Point defects in crystals that contain germanium: defect formation energy and density of states near the Fermi level

The table below lists defect formation energy and density of states near the Fermi level for 9 point defects in crystals that contain germanium. All values were calculated with r2SCAN in GPAW.

\begin{tabular}{lrrrr}
\hline
crystal & crystal structure & defect & defect formation energy (eV) & DOS within 0.4 eV of the Fermi level (states/eV per atom) \\
\hline
Si4GeSn2C5 & P3m1 & Sn vacancy (site 2 of 2), cell of 35 atoms & 3.6 & 0.16 \\
Pt8Si3Ge & C2/m & Ge-on-Pt antisite (next to 2 Ge, 6 Pt and 2 Si), cell of 24 atoms & 2.6 & 0.34 \\
Si5GeSnPb & Cm & Sn vacancy, cell of 31 atoms & 1.8 & 0.23 \\
Si9GeC4 & Cm & C vacancy (site 1 of 4), cell of 41 atoms & 1.6 & 0.13 \\
Si4GeC3 & Amm2 & Ge-on-C antisite (site 2 of 2), cell of 32 atoms & 1.5 & 0.11 \\
Si5GeC4 & Imm2 & Ge-on-Si antisite (next to 3 C), cell of 30 atoms & 1.1 & 0.08 \\
Si5Ge2C3 & R3m & Ge-on-Si antisite (site 1 of 5), cell of 30 atoms & 0.6 & 0.16 \\
Si4Ge2SnC3 & P3m1 & Si-on-Ge antisite (3-fold site), cell of 30 atoms & -0.2 & 0.11 \\
Si2Ge3C & P3m1 & Ge-on-C antisite, cell of 54 atoms & -2.2 & 0.09 \\
\hline
\end{tabular}

Crystals with a higher density of states near the Fermi level mostly have a higher defect formation energy as well. The trend fails for the Ge-on-Si antisite in Si5Ge2C3 and the Ge-on-C antisite in Si4GeC3. Of the two, the Ge-on-Si antisite in Si5Ge2C3 has the higher density of states near the Fermi level, at 0.16 states/eV per atom against 0.11 states/eV per atom. Yet its defect formation energy of 0.6 eV is lower than the 1.5 eV of the Ge-on-C antisite in Si4GeC3. The defect formation energy ranges from −2.2 eV for the Ge-on-C antisite in Si2Ge3C to 3.6 eV for the Sn vacancy in Si4GeSn2C5. Each defect is neutral. Its energy counts atoms as exchanged with the pure elements.